The table summarizes MACE-MPA-0 results from MACE for the density, minimum optical phonon frequency and maximum zone-centre phonon frequency without LO shift of 15 crystals that contain tin. Note on the columns: the mean atomic mass is derived from the formula, not from the calculations.

| crystal | mean atomic mass (u) | density (g/cm³) | min. optical phonon at Γ (cm⁻¹) | max. phonon at Γ, no LO shift (cm⁻¹) |
|---|---|---|---|---|
| BeSnPb2Te4 (P2/m) | 131.6 | 7.047 | -268.0 | 351 |
| SnPb4Se2S3 (I4/mmm) | 120.2 | 7.104 | -101.5 | 245 |
| SnPb2SeS2 (I4mm) | 112.7 | 6.782 | -94.6 | 192 |
| InCuAu2Sn4 (P2/m) | 130.9 | 8.914 | -28.1 | 166 |
| SnS (Pnma) | 75.4 | 4.790 | 28.3 | 281 |
| CuAg2Sn3 (P6_3/mmc) | 105.9 | 7.819 | 31.0 | 167 |
| Cu3Ag3Sn2 (R-3m) | 94.0 | 9.143 | 37.9 | 153 |
| Ga3Sn (Cm) | 82.0 | 5.946 | 45.0 | 185 |
| NaSn3 (Cu3Au type) | 94.8 | 5.923 | 46.8 | 151 |
| TiSiSn2O8 (P-1) | 36.8 | 5.635 | 66.5 | 781 |
| FeCo2Sn3 (Cmmm) | 88.3 | 8.502 | 70.2 | 233 |
| Ag3Sn (Cu3Au type) | 110.6 | 9.375 | 71.4 | 118 |
| InAuPdSn (P3m1) | 134.2 | 10.133 | 72.6 | 168 |
| Si2GeSn (P3m1) | 61.9 | 4.152 | 76.4 | 393 |
| Au2PdSn (Heusler) | 154.8 | 13.823 | 81.3 | 120 |

There is a general trend for the maximum zone-centre phonon frequency without LO shift to be lower where the density is higher. FeCo2Sn3 does not fit this tendency: its density is higher than that of NaSn3 (8.502 g/cm³ against 5.923 g/cm³), yet its maximum zone-centre phonon frequency without LO shift is higher (233 cm⁻¹ against 151 cm⁻¹). Among these crystals, TiSiSn2O8 has the highest maximum zone-centre phonon frequency without LO shift at 781 cm⁻¹, while Ag3Sn has the lowest at 118 cm⁻¹. Readers scanning the phonon table should treat any negative frequency as an imaginary one. Its presence shows that the structure cannot stay stable in this form.